## Record of volume per atom, Young's modulus, elastic constant C11 and longitudinal speed of sound for crystals of space group R-3c that contain oxygen

This entry records the volume per atom, Young's modulus, elastic constant C11 and longitudinal speed of sound of 7 crystals of space group R-3c that contain oxygen. The values came from CHGNet 0.3.0 calculations run in the chgnet package.

```
crystal    volume per atom (Å³)  Young's modulus (GPa)  C11 (GPa)  longitudinal speed of sound (km/s)
Sr3CoIrO6                  13.9                     81        130                                 4.4
Gd2O3                      15.6                    115        208                                 4.8
CdCO3                      12.1                     60        139                                 4.8
In2O3                      13.3                    110        203                                 5.0
Ca3TiCoO6                  12.3                    119        156                                 6.4
Ga2O3                      10.0                    148        311                                 6.5
Al2O3                       8.8                    295        400                                 9.8
```

The largest volume per atom in the table was found for Gd2O3, at 15.6 Å³. The smallest volume per atom was that of Al2O3, at 8.8 Å³. The table showed a tendency for the volume per atom to be smaller in crystals whose longitudinal speed of sound was higher. One case ran the other way: In2O3, with the higher longitudinal speed of sound (5.0 km/s against 4.8 km/s for CdCO3), had a volume per atom of 13.3 Å³, larger than the 12.1 Å³ of CdCO3. The series Al2O3 8.8 Å³, Ga2O3 10.0 Å³, In2O3 13.3 Å³ showed the volume per atom rising at each step down the group.